## Table of ionisation energy, electron affinity and band gap for films that contain chlorine

This table covers 6 films that contain chlorine. Its columns hold the ionisation energy, electron affinity and band gap, which we obtain from r2SCAN+D3(BJ) calculations in VASP. r2SCAN supplies the relaxed structures on which these calculations rest.

| crystal | crystal structure | film | ionisation energy (eV) | electron affinity (eV) | band gap (eV) |
|---|---|---|---|---|---|
| CuCl(110) | zinc blende | 9.4 Å | 5.3 | 3.888 | 1.46 |
| CaCl2(010) | Pnnm | 6.5 Å | 8.1 | 2.075 | 6.01 |
| CsTlICl(110) | P4mm | 10.3 Å | 5.2 | 1.892 | 3.29 |
| Li2HCl(11-20) | R-3m | 8.3 Å | 5.5 | 1.351 | 4.15 |
| Na3BrCl2(110) | I4/mmm | 5.7 Å | 7.0 | 1.347 | 5.65 |
| KClO3(010) | P2_1/m | 11.2 Å | 7.0 | 1.267 | 5.76 |

Crystals with a higher ionisation energy mostly have a larger band gap as well. The tendency fails for CuCl(110) against CsTlICl(110): the ionisation energy of CuCl(110) is higher (5.3 eV versus 5.2 eV), and still its band gap is smaller (1.46 eV versus 3.29 eV). Of all entries, CaCl2(010) shows the highest ionisation energy (8.1 eV), while CsTlICl(110) shows the lowest ionisation energy (5.2 eV).